# Calculated distance to the site's neighbours and density of states near the Fermi level of point defects in crystals that contain selenium

The distance to the site's neighbours and density of states near the Fermi level of 14 point defects in crystals that contain selenium were calculated with PBEsol in VASP 6.6.1, and the results are collected in the following table.

| crystal | crystal structure | defect | mean distance to neighbours (Å) | DOS within 0.4 eV of the Fermi level (states/eV per atom) |
|---|---|---|---|---|
| Cr2Se3 | R-3 | 25% Co | 2.421 | 0.57 |
| Cu2SeBr | R3m | 14.3% Cl | 2.356 | 0.51 |
| Rh3Pb2Se2 | R-3m | Te-doped, cell of 28 atoms | 2.557 | 0.50 |
| TaSe2 | – | 12.5% Cl, sheet | 2.567 | 0.48 |
| PdTeSe | P3m1 | 11.1% P | 2.448 | 0.43 |
| PdSbSe | P2_13 | P-doped, cell of 24 atoms | 2.497 | 0.40 |
| Cu2SeS | P3m1 | 16.7% Sb | 2.529 | 0.33 |
| GeSb2Te2Se2 | R-3m | P-doped, cell of 28 atoms | 2.815 | 0.33 |
| TiSe2 | – | 25% Sc, sheet | 2.633 | 0.29 |
| Ta2PdSe2S4 | – | 16.7% As, sheet | 2.939 | 0.26 |
| Mg2CdSnSe4 | P4/mmm | 25% Cl | 2.856 | 0.24 |
| ZrTeSe | – | 14.3% Y, sheet | 2.910 | 0.20 |
| HfSnSe2S2 | – | 25% Cl, sheet | 2.745 | 0.18 |
| PtSnSe4 | – | 25% Bi, sheet | 2.825 | 0.16 |

Of all the crystals in the table, Cr2Se3 with 25% Co has the highest density of states near the Fermi level, 0.57 states/eV per atom, and PtSnSe4 with 25% Bi the lowest, 0.16 states/eV per atom. The density of states near the Fermi level and the distance to the site's neighbours tend to move in opposite directions: where the density of states near the Fermi level is higher, the distance to the site's neighbours is usually smaller. Ta2PdSe2S4 with 16.7% As and HfSnSe2S2 with 25% Cl go against this tendency. Ta2PdSe2S4 with 16.7% As has the higher density of states near the Fermi level (0.26 states/eV per atom against 0.18 states/eV per atom), yet its distance to the site's neighbours is larger: 2.939 Å against 2.745 Å. Once more the tendency fails for Te-doped Rh3Pb2Se2 and PdTeSe with 11.1% P. Of the two, Te-doped Rh3Pb2Se2 shows the higher density of states near the Fermi level, 0.50 states/eV per atom against 0.43 states/eV per atom, but Te-doped Rh3Pb2Se2's distance to the site's neighbours of 2.557 Å is larger than the value of 2.448 Å obtained for PdTeSe with 11.1% P. For the 3 crystals that contain tin, the density of states near the Fermi level averages 0.19 states/eV per atom, whereas the remaining crystals have a mean of 0.39 states/eV per atom.